Calculated with LDA in Quantum ESPRESSO 7.5, the density and lattice parameter a of 7 crystals of space group P6_3/mmc that contain selenium are collected in the table below. The mean atomic mass is not a calculated result but follows from the formula.

```
crystal,density (g/cm³),a (Å),mean atomic mass (u)
WSe2,9.688,3.25,113.9
TaSe2,8.989,3.39,113.0
RuSe2,7.530,3.37,86.3
MoSe2,7.266,3.25,84.6
ZrSe2,5.860,3.63,83.1
CuSe,6.333,3.91,71.3
CaSe,3.321,4.90,59.5
```

Where the mean atomic mass is higher, the lattice parameter a is usually smaller. With a mean atomic mass of 113.0 u, TaSe2 exceeds MoSe2 (84.6 u) in this respect, yet the lattice parameter a of TaSe2, 3.39 Å, is larger than that of MoSe2, 3.25 Å.